For 9 crystals that contain yttrium, the table gives the band gap, mean nearest-neighbour distance and density of states near the Fermi level, as calculated with PBE in the unnamed plane-wave code.

| crystal | structure | band gap (eV) | mean nearest-neighbour distance (Å) | DOS within 0.2 eV of the Fermi level (states/eV per atom) |
|---|---|---|---|---|
| Y2Mn2N3Cl3 | P-6m2 | 0.0 | 2.2693 | 0.189 |
| Y2BiO2 | I4/mmm | 0.0 | 2.5027 | 0.125 |
| LiYTa | P6_3/mmc | 0.0 | 2.7302 | 1.264 |
| YGaIn2As4 | Pmm2 | 0.0 | 2.8033 | 0.505 |
| Y3ScCu4 | Im-3m | 0.0 | 2.9707 | 0.664 |
| CsYMg8 | C2/m | 0.0 | 3.1731 | 0.792 |
| Y2InSn5 | I4/mmm | 0.0 | 3.3208 | 0.504 |
| Y6MgAg | P-6m2 | 0.0 | 3.3748 | 1.457 |
| CaY6Au | P-6m2 | 0.0 | 3.4296 | 1.886 |

The mean nearest-neighbour distance is largest for CaY6Au (3.4296 Å) and smallest for Y2Mn2N3Cl3 (2.2693 Å). Mean nearest-neighbour distance and density of states near the Fermi level mostly rise together: a larger mean nearest-neighbour distance usually means a higher density of states near the Fermi level. Y2InSn5 and LiYTa go against this. Y2InSn5 has the larger mean nearest-neighbour distance (3.3208 Å against 2.7302 Å), yet its density of states near the Fermi level is lower: 0.504 states/eV per atom against 1.264 states/eV per atom.